## Crystals of three elements: calculated density and volume per atom

For 11 crystals of three elements I computed the density and volume per atom with optB88-vdW. The calculations were carried out in CP2K, and the table summarizes the results. I obtained the mean atomic mass from the chemical formula alone, not from the calculations.

```
crystal,structure,density (g/cm³),mean atomic mass (u),volume per atom (Å³)
SnPbI4,R-3m,5.270,138.92,43.78
InAu2Bi3,P4/mmm,11.523,189.28,27.28
BaBrF,P4/nmm,5.022,78.74,26.04
Nb2TeSe,P3m1,7.433,98.10,21.92
PtMoS4,P-3m1,6.086,69.88,19.07
K3LiF4,Pm-3m,2.413,25.03,17.22
SiSn3C4,P-43m,6.034,54.03,14.87
Ga4PN3,P-43m,5.229,43.99,13.97
YSc2N3,Immm,4.866,36.81,12.56
ZrTiC2,Pmmn,5.863,40.78,11.55
Ti3CN2,C2/m,5.212,30.60,9.75
```

The density and the mean atomic mass broadly go together in this table. A higher density usually comes with a higher mean atomic mass. An exception is ZrTiC2: its density of 5.863 g/cm³ is higher than that of BaBrF (5.022 g/cm³), but its mean atomic mass is lower, 40.78 u compared with 78.74 u. Despite its heavier atoms, BaBrF has the lower density, because its atoms take up more room than those of ZrTiC2 (26.04 Å³ against 11.55 Å³ per atom). I also find the opposite behaviour for PtMoS4 and SnPbI4, where the higher density belongs to PtMoS4 (6.086 g/cm³, compared with 5.270 g/cm³ for SnPbI4) but the mean atomic mass of PtMoS4, 69.88 u, is lower than the 138.92 u obtained for SnPbI4. That SnPbI4 is less dense than PtMoS4 even though its atoms are heavier is explained by the space they occupy, 43.78 Å³ per atom compared with 19.07 Å³ for PtMoS4. At 11.523 g/cm³, the density of InAu2Bi3 is the highest in the table. The lowest density, 2.413 g/cm³, belongs to K3LiF4. The crystals SnPbI4 and Ti3CN2 have nearly the same density, 5.270 g/cm³ and 5.212 g/cm³, yet their mean atomic masses differ clearly, 138.92 u against 30.60 u.